Table of transverse speed of sound and mean nearest-neighbour distance for crystals that contain oxygen

I calculated the transverse speed of sound and mean nearest-neighbour distance of 12 crystals that contain oxygen with PBE in ABINIT, and the table below lists the results. I took the mean atomic mass from the formula, not from the calculations.

```
crystal	structure	transverse speed of sound (km/s)	mean nearest-neighbour distance (Å)	mean atomic mass (u)
BaCaZr2O6	Fm-3m	4.14	2.267	46
BaTaO3	cubic perovskite	3.26	2.229	73
Mg4SiSnO8	F-43m	4.35	1.886	27
HgO	wurtzite	0.82	2.270	108
MgO	rock salt	5.77	2.127	20
HfTiPb2O6	Fm-3m	2.82	2.165	74
BaO	rock salt	2.56	2.804	77
BaZrO3	cubic perovskite	3.91	2.291	55
BaTiO3	cubic perovskite	4.24	2.182	47
NbAlO4	Cmmm	4.91	1.959	31
TiGeO3	cubic perovskite	4.17	2.100	34
Li6BrClO2	P4/mmm	3.79	2.120	19
```

I see a tendency for the mean atomic mass to be lower where the transverse speed of sound is higher. I note BaTiO3 as an exception. Against Li6BrClO2, it has the higher transverse speed of sound (4.24 km/s against 3.79 km/s), while its mean atomic mass is higher (47 u against 19 u). The transverse speed of sound runs from 0.82 km/s for HgO up to 5.77 km/s for MgO.